## Table of calculated mean nearest-neighbour distance and formation energy: crystals that contain gallium

Calculations with PET-OMAD-S in UPET were carried out for 12 crystals that contain gallium. The resulting mean nearest-neighbour distance and formation energy are summarized in the table.

\begin{tabular}{lrrr}
\hline
crystal & structure & mean nearest-neighbour distance (Å) & formation energy (eV/atom) \\
\hline
Al3Ga3Sb2As2P2 & Pm & 2.440 & -0.274 \\
Al3Ga2P5 & R3m & 2.361 & -0.502 \\
Ga5Sb4N & P4/mmm & 2.561 & 0.321 \\
Ga7InAs3P5 & Cm & 2.381 & -0.337 \\
GaAs & NiAs type & 2.668 & -0.024 \\
AlGaAg2Se2S2 & C2 & 2.365 & -0.560 \\
GaB2P3 & I-4m2 & 2.047 & -0.259 \\
CsGaCuAs2 & P-4m2 & 2.689 & -0.200 \\
Al3GaAs2P2 & P3m1 & 2.396 & -0.457 \\
YAl2GaN4 & P-42m & 1.971 & -1.125 \\
Al4GaAs5 & Cm & 2.457 & -0.405 \\
Ga4SbP3 & P-43m & 2.409 & -0.282 \\
\hline
\end{tabular}

The highest formation energy in the table is found for Ga5Sb4N (0.321 eV/atom), and the lowest formation energy for YAl2GaN4 (-1.125 eV/atom). Crystals with a higher formation energy tend to have a larger mean nearest-neighbour distance as well. One deviation is seen for GaB2P3 compared with Al3GaAs2P2: the formation energy is higher for GaB2P3 (-0.259 eV/atom) than for Al3GaAs2P2 (-0.457 eV/atom), whereas the mean nearest-neighbour distance of GaB2P3 (2.047 Å) is smaller than that of Al3GaAs2P2 (2.396 Å).